### Maximum zone-centre phonon frequency without LO shift and density of crystals of two elements

We calculated the maximum zone-centre phonon frequency without LO shift and density of 17 crystals of two elements with PET-OMat-S, using UPET 0.3.1, and the results are collected in the following table.

| crystal | structure | max. phonon at Γ, no LO shift (cm⁻¹) | density (g/cm³) |
|---|---|---|---|
| Ta5W3 | Im-3m | 188 | 17.422 |
| CuW | P4/nmm | 224 | 14.337 |
| ZnO2 | Pa-3 | 846 | 5.315 |
| PtW | P4/nmm | 197 | 19.922 |
| Si11Sn | P-4m2 | 493 | 2.753 |
| Al3Cu | I4/mmm | 329 | 3.978 |
| Si7Sn | Amm2 | 482 | 2.964 |
| CaPb3 | Cu3Au type | 142 | 8.963 |
| CoSb3 | Im-3 | 255 | 7.444 |
| CrNi4 | I4/m | 283 | 8.825 |
| CuAu3 | Cu3Au type | 152 | 16.489 |
| Mg7Pd3 | Im-3m | 284 | 4.000 |
| TiAu2 | I4/mmm | 204 | 14.276 |
| NiHg2 | P4/mmm | 186 | 12.472 |
| Ta3Se4 | C2/m | 248 | 10.190 |
| Cu2Ag | cubic Laves | 317 | 9.315 |
| NiMo2 | I4/mmm | 199 | 9.726 |

Among the crystals considered, PtW has the highest density (19.922 g/cm³) and Si11Sn the lowest (2.753 g/cm³). In general, a higher maximum zone-centre phonon frequency without LO shift is accompanied by a lower density. An exception is CuW: its maximum zone-centre phonon frequency without LO shift (224 cm⁻¹) is higher than that of CaPb3 (142 cm⁻¹), yet its density (14.337 g/cm³) is higher than that of CaPb3 (8.963 g/cm³).